### Formation energies of crystals of space group Im-3m

For 6 crystals of space group Im-3m we have calculated the formation energies with LDA, using VASP, and the results are collected in the following table. The mean atomic mass listed in the table follows from the formula of each crystal and does not depend on the calculations.

```
crystal,formation energy (eV/atom),mean atomic mass (u)
Ba4Zr3TaO12,-3.597,60
Ti4Co7Ge6,-0.640,61
Zr4Co7Ge6,-0.736,71
Pt3Si7,-0.257,78
Hf4Co7Ge6,-0.719,92
RuW7,0.087,173
```

- On the whole, crystals with a higher mean atomic mass also tend to have a higher formation energy, although the trend is not without exceptions.
- Looking closely, Zr4Co7Ge6 and Ti4Co7Ge6 do not fit the pattern. The mean atomic mass is 71 u for Zr4Co7Ge6 and 61 u for Ti4Co7Ge6, while the formation energy is −0.736 eV/atom for Zr4Co7Ge6 and −0.640 eV/atom for Ti4Co7Ge6, so the formation energy of Zr4Co7Ge6 is lower.
- Consider Ti4Co7Ge6 −0.640 eV/atom, Zr4Co7Ge6 −0.736 eV/atom, Hf4Co7Ge6 −0.719 eV/atom. Here one element moves down its group of the periodic table, and the formation energy goes up at some steps and down at others.
- Although the mean atomic mass of Ba4Zr3TaO12, 60 u, is close to that of Ti4Co7Ge6, 61 u, the formation energy of the two is clearly different: −3.597 eV/atom against −0.640 eV/atom.
- The formation energy is highest for RuW7, where it reaches 0.087 eV/atom, and lowest for Ba4Zr3TaO12, where it comes to −3.597 eV/atom.